For 9 crystals that contain sodium, the Poisson's ratio, elastic constant C33 and elastic constant C11 were determined by calculation. The method was SevenNet-l3i5 and the code was SevenNet.

```
crystal    structure  Poisson's ratio  C33 (GPa)  C11 (GPa)
NaLiSe2     P6_3/mmc           0.4061         47       29.7
NaAlSi        P4/nmm           0.3050         54       59.6
NaTaAs2         R-3m           0.3329         52       72.1
KNa2AsO4       I-42m           0.2976         37       90.4
NaBeAs      P6_3/mmc           0.2610         49      131.5
Na2NbZnO4      P-6m2           0.3860         50      134.9
Na2TaZnO4      P-6m2           0.3896         53      138.7
Na2TaNbO6         R3           0.2953        179      198.2
NaLaZr2O6     P4/mmm           0.3105        310      288.8
```

The data provide no clear evidence of a correlation between the elastic constant C11 and the Poisson's ratio. Values of the Poisson's ratio range from 0.2610 for NaBeAs to 0.4061 for NaLiSe2. Among the 3 crystals that contain arsenic, the mean Poisson's ratio is 0.2972. The remaining crystals have a mean of 0.3488. Calculations of this sort leave open whether every crystal here can be made, and some remain purely theoretical.